**Table of band gap, mean nearest-neighbour distance and density for crystals of space group Pnma**

Using VASP 6.6.1, I obtained the band gap, mean nearest-neighbour distance and density of 15 crystals of space group Pnma at the HSE06+D3 level. These calculated values are listed in the table. The mean atomic mass column requires no calculation, as it is determined by the formula of each crystal.

| crystal | mean atomic mass (u) | band gap (eV) | mean nearest-neighbour distance (Å) | density (g/cm³) |
|---|---|---|---|---|
| HgSe | 139.78 | 2.1 | 2.482 | 8.071 |
| HgS | 116.33 | 2.7 | 2.356 | 7.396 |
| Sb2Se3 | 96.09 | 1.4 | 2.623 | 5.782 |
| As2Se3 | 77.35 | 1.3 | 2.411 | 5.210 |
| HgCl2 | 90.50 | 4.3 | 2.293 | 5.125 |
| PbH3F | 45.84 | 5.6 | 1.841 | 4.638 |
| Sb2S3 | 67.94 | 1.9 | 2.485 | 4.581 |
| Te2C | 89.07 | 1.6 | 1.898 | 3.885 |
| TeH4CN2 | 21.46 | 3.7 | 1.188 | 2.526 |
| H4SeCN2 | 15.38 | 4.2 | 1.160 | 2.095 |
| CO2 | 14.67 | 8.4 | 1.162 | 1.590 |
| H4CN2O | 7.51 | 6.9 | 1.074 | 1.524 |
| N2O | 14.67 | 7.6 | 1.145 | 1.517 |
| H4CSN2 | 9.51 | 4.6 | 1.139 | 1.451 |
| CO | 14.00 | 7.6 | 1.132 | 1.065 |

The calculated band gap is smallest for As2Se3, with 1.3 eV, and largest for CO2, with 8.4 eV. On the whole, the band gap falls as the mean nearest-neighbour distance rises: where the mean nearest-neighbour distance is larger, the band gap is mostly smaller.

I find a departure from this tendency in PbH3F and H4SeCN2. The mean nearest-neighbour distance is 1.841 Å for PbH3F and 1.160 Å for H4SeCN2, so it is larger for PbH3F, yet the band gap of PbH3F, 5.6 eV, is larger than the 4.2 eV of H4SeCN2. The comparison of CO2 with H4CN2O runs against the tendency too: the mean nearest-neighbour distance is larger for CO2 (1.162 Å) than for H4CN2O (1.074 Å), but the band gap of CO2 (8.4 eV) is larger than the 6.9 eV I calculate for H4CN2O.